Below are the maximum atomic spin moment and maximum gap near the Fermi level of 7 nitrogen vacancies. Every value was computed with mBJ using VASP. For the structures, we used geometries relaxed with r2SCAN.

```
crystal,crystal structure,defect,max. spin moment of an atom (μB),max. gap near the Fermi level (eV)
Hf3Si3N8,C2,"N vacancy (site 3 of 4), cell of 27 atoms",0.3,1.6
Al5InN6,Cm,"N vacancy (site 3 of 6), cell of 35 atoms",0.1,2.2
SiGe5N8,Pm,"N vacancy (site 1 of 8), cell of 27 atoms",0.2,1.5
Zr3Si3N8,R3,"N vacancy (next to 3 Si), cell of 27 atoms",0.1,1.6
BN,wurtzite,"N vacancy, cell of 47 atoms",0.4,3.5
Si3N4,P6_3/m,"N vacancy (site 1 of 2), cell of 27 atoms",0.1,3.0
BeSiN2,Pna2_1,"N vacancy (site 2 of 2), cell of 31 atoms",0.2,3.1
```

In this set, the N vacancy in SiGe5N8 has the smallest maximum gap near the Fermi level, at 1.5 eV, and the N vacancy in BN the largest maximum gap near the Fermi level, at 3.5 eV. There is no clear trend linking the maximum atomic spin moment to the maximum gap near the Fermi level in this set.